The table below lists the maximum zone-centre phonon frequency without LO shift, minimum optical phonon frequency and band gap of 11 crystals that contain oxygen, as calculated with PBEsol in VASP.

| crystal | max. phonon at Γ, no LO shift (cm⁻¹) | min. optical phonon at Γ (cm⁻¹) | band gap (eV) |
|---|---|---|---|
| CrAuO2 (R-3m) | 617.53 | 112.8 | 0.5 |
| AlGaCO (P3m1) | 656.61 | 154.3 | 0.0 |
| TiGeO3 (R-3) | 676.69 | 100.8 | 1.1 |
| NbRuO4 (Cmmm) | 687.03 | −186.2 | 0.0 |
| PbGeO3 (C2/m) | 696.54 | 49.8 | 1.2 |
| Sc2InCuO4 (P-6m2) | 712.49 | 44.1 | 0.0 |
| ZrTiSn2O6 (P4/mmm) | 756.78 | −216.8 | 1.1 |
| BaTeO4 (F-43m) | 802.74 | −197.7 | 2.1 |
| BaCaHf2O6 (Fm-3m) | 857.28 | −183.5 | 3.6 |
| BaNaHfNbO6 (F-43m) | 867.26 | −45.7 | 2.4 |
| HfSi3O8 (Cmmm) | 913.88 | 58.5 | 3.3 |

In general, the band gap is larger where the maximum zone-centre phonon frequency without LO shift is higher. This does not hold for Sc2InCuO4 compared with TiGeO3. With a higher maximum zone-centre phonon frequency without LO shift, 712.49 cm⁻¹ versus 676.69 cm⁻¹, Sc2InCuO4 nonetheless has a smaller band gap, 0.0 eV versus 1.1 eV. Separating the 3 crystals that contain hafnium from the others gives mean band gaps of 3.1 eV and 0.8 eV, respectively.

Imaginary phonon frequencies are listed in the table as negative numbers. Where such a value appears, the structure is not stable in the form given.